For 11 crystals with the rock-salt structure that contain oxygen, we collect here the density and lattice parameter a as calculated with revTPSS using VASP. Note on the columns: the mean atomic mass is derived from the formula, not from the calculations.

| crystal | density (g/cm³) | a (Å) | mean atomic mass (u) |
|---|---|---|---|
| NiO | 6.73 | 4.1936 | 37.3 |
| MgO | 3.55 | 4.2267 | 20.2 |
| ZnO | 6.88 | 4.2838 | 40.7 |
| CdO | 8.06 | 4.7303 | 64.2 |
| YO | 6.32 | 4.7959 | 52.5 |
| TbO | 10.40 | 4.8165 | 87.5 |
| CaO | 3.31 | 4.8273 | 28.0 |
| NdO | 8.60 | 4.9833 | 80.1 |
| LaO | 7.63 | 5.1277 | 77.5 |
| SrO | 4.95 | 5.1807 | 51.8 |
| BaO | 5.85 | 5.5830 | 76.7 |

Looking down the table, the crystals with a higher density mostly show a higher mean atomic mass as well. ZnO does not fit this tendency: its density is higher than that of BaO (6.88 g/cm³ against 5.85 g/cm³), yet its mean atomic mass is lower (40.7 u against 76.7 u). A volume per atom of 21.752 Å³ for BaO, against 9.826 Å³ for ZnO, is why BaO ends up less dense even though its atoms are heavier. Density is mean atomic mass divided by volume per atom, and here the volume difference outweighs the mass difference.